The table below gives formation energy and density of states near the Fermi level for 15 crystals that contain arsenic, calculated with PBEsol using Quantum ESPRESSO 7.5. Keep in mind that the mean atomic mass is fixed by the formula alone and is not a calculated result.

```
crystal     structure  mean atomic mass (u)  formation energy (eV/atom)  DOS within 0.2 eV of the Fermi level (states/eV per atom)
SrZrPd2As2        R3m                  90.3                      -0.830                                                      0.119
Al5As2N3        I-4m2                  32.7                      -0.739                                                      0.209
V4AsC2Cl        P-6m2                  42.3                      -0.609                                                      0.845
Al3As2N          Imm2                  40.8                      -0.590                                                      0.041
La2GaCo2As       Imm2                  90.1                      -0.577                                                      0.851
Rh4SiAs          R-3m                  85.8                      -0.570                                                      0.515
SrZn2SbAs        P3m1                  83.0                      -0.539                                                      0.038
Ru2AsP         Pmn2_1                  77.0                      -0.434                                                      0.582
NiAs2            Pnnm                  69.5                      -0.277                                                      0.408
GaAs        rock salt                  72.3                      -0.045                                                      0.544
MgSi2GeAs4        I-4                  56.6                      -0.035                                                      0.242
VInAs              C2                  80.2                      -0.011                                                      0.615
GaIn3Bi3As       Pmm2                 139.5                       0.030                                                      0.123
AlSb2AsP2       I-4m2                  67.9                       0.095                                                      0.251
Tl4As3           R-3m                 148.9                       0.165                                                      0.545
```

- The density of states near the Fermi level ranges from 0.038 states/eV per atom for SrZn2SbAs to 0.851 states/eV per atom for La2GaCo2As.
- Sorting by formation energy does not put the crystals in any recognisable order of density of states near the Fermi level.
- The formation energy is almost the same for La2GaCo2As (-0.577 eV/atom) and Rh4SiAs (-0.570 eV/atom), yet the density of states near the Fermi level differs clearly, 0.851 states/eV per atom against 0.515 states/eV per atom.
- If you separate the 3 crystals that contain aluminium from the others, their mean density of states near the Fermi level is 0.167 states/eV per atom, against 0.452 states/eV per atom for the remainder.